We calculated the lattice parameters a of 10 crystals with the zinc-blende structure with r2SCAN in VASP 6.6.1, and the results are listed below. The mean atomic mass is not a result of the calculations. It follows directly from the formula.

| crystal | mean atomic mass (u) | a (Å) |
|---|---|---|
| BN | 12.41 | 3.61 |
| MgO | 20.15 | 4.56 |
| MgS | 28.18 | 5.65 |
| NiO | 37.35 | 4.44 |
| CuO | 39.77 | 4.47 |
| CdS | 72.23 | 5.89 |
| GaIn | 92.27 | 6.23 |
| CdSe | 95.69 | 6.14 |
| CdTe | 120.00 | 6.56 |
| PtTe | 161.34 | 5.98 |

Looking down the lattice parameter a column, the largest value belongs to CdTe (6.56 Å) and the smallest to BN (3.61 Å). If you sort the crystals by lattice parameter a, the mean atomic mass generally climbs along with it, if not at every single step. MgO goes against this: its lattice parameter a is larger than that of NiO (4.56 Å against 4.44 Å), yet its mean atomic mass is lower (20.15 u against 37.35 u).